# Minimum direct gaps of crystals of space group Pmn2_1

The table below lists minimum direct gaps for 6 crystals of space group Pmn2_1, calculated with PW91 in GPAW. Structures were not relaxed at this level but taken from a PBEsol relaxation. Unlike the other columns, mean atomic mass follows from the formula and was not calculated.

| crystal | mean atomic mass (u) | minimum direct gap (eV) |
|---|---|---|
| InAlSb2 | 96.33 | 0.5 |
| AlInP2 | 50.94 | 1.6 |
| GeSnO4 | 42.56 | 0.8 |
| InAlN2 | 42.45 | 1.1 |
| ZrTiO4 | 33.85 | 3.4 |
| GaAlN2 | 31.18 | 3.0 |

Minimum direct gap ranges from 0.5 eV for InAlSb2 to 3.4 eV for ZrTiO4. There is an inverse tendency between mean atomic mass and minimum direct gap. Where the mean atomic mass is higher, the minimum direct gap is mostly smaller. AlInP2 goes against this: its mean atomic mass is higher than that of GeSnO4 (50.94 u against 42.56 u), yet its minimum direct gap is larger (1.6 eV against 0.8 eV). For the 3 entries that contain indium, the average minimum direct gap comes to 1.1 eV, and for the remainder to 2.4 eV.